## The lattice parameter a and density of crystals of space group P-43m

The table below holds 9 crystals of space group P-43m. Its columns give the lattice parameter a and density. The values come from calculations with CHGNet 0.3.0 in the chgnet package. Note the difference in origin: the mean atomic mass is set by the formula, while the other values are calculated.

```
crystal   mean atomic mass (u)  a (Å)  density (g/cm³)
GaAl3N4                     26   4.43            3.935
Ta3SiC4                     77   4.74            9.647
AlB3P4                      23   4.79            2.768
Mg3ZnS4                     33   5.64            2.471
Al3InAs4                    62   5.84            4.140
ZnHg3S4                     99   5.87            6.520
Ge3Sn4C                     88   5.89            5.725
Cd4Se3S                     90   6.14            5.143
GaIn3Bi4                   156   6.75            6.746
```

The lattice parameter a is largest for GaIn3Bi4 (6.75 Å). It is smallest for GaAl3N4 (4.43 Å). A higher mean atomic mass usually means a larger lattice parameter a in this table. The link is a tendency, not an exact one. Ta3SiC4 and Mg3ZnS4 do not fit the tendency. Ta3SiC4 has a higher mean atomic mass (77 u, against 33 u for Mg3ZnS4). Its lattice parameter a is smaller all the same (4.74 Å, against 5.64 Å). The 3 crystals that contain aluminium have a mean lattice parameter a of 5.02 Å. The others have a mean of 5.84 Å.